# A table of density and volume per atom for crystals that contain phosphorus

We start with a table of 19 crystals that contain phosphorus. Its columns show the density and volume per atom, each calculated with VASP 6.6.1 at the PBEsol level.

| crystal | structure | density (g/cm³) | volume per atom (Å³) |
|---|---|---|---|
| Al7InP8 | P-3m1 | 3.5 | 16.532 |
| SiP2O7 | P2_1/c | 3.5 | 9.479 |
| AlGaInP3 | Pm | 3.9 | 21.869 |
| GaP | Pa-3 | 4.6 | 18.358 |
| Ga7Sb2P5 | R3m | 4.7 | 22.355 |
| Cd2GeSnP4 | Aem2 | 4.7 | 23.694 |
| Al2Ga4PN5 | P1 | 4.9 | 12.364 |
| MgHgPBr | R3m | 4.9 | 28.199 |
| Al2In3Sb4P | R3m | 5.0 | 30.497 |
| GaIn3As2P2 | P3m1 | 5.1 | 25.423 |
| GaIn3As2P2 | R3m | 5.1 | 25.401 |
| GaInSbP | Pm | 5.2 | 26.805 |
| V4P2O | P-6m2 | 5.3 | 12.699 |
| In6As5P | Pm | 5.5 | 27.765 |
| BaMnSbP | I4/mmm | 5.8 | 24.885 |
| CaAuP | half-Heusler | 6.9 | 21.440 |
| TaNbP4 | Cm | 7.1 | 15.589 |
| TaNb2P3 | P-3m1 | 8.0 | 15.806 |
| Lu4Bi3P | Pm-3m | 10.6 | 26.658 |

Sorting the table by volume per atom does not put the density into any recognisable order. To find the density, divide the mean atomic mass by the volume per atom. If the mass is in u and the volume in Å³, multiply the result by 1.6605 to convert it to g/cm³. If we pick out the 4 crystals that contain aluminium, their average density is 4.3 g/cm³. For the others, it is 5.8 g/cm³. Two crystals can share nearly the same volume per atom and still differ in density: GaInSbP has 26.805 Å³ and 5.2 g/cm³, while Lu4Bi3P has 26.658 Å³ and 10.6 g/cm³.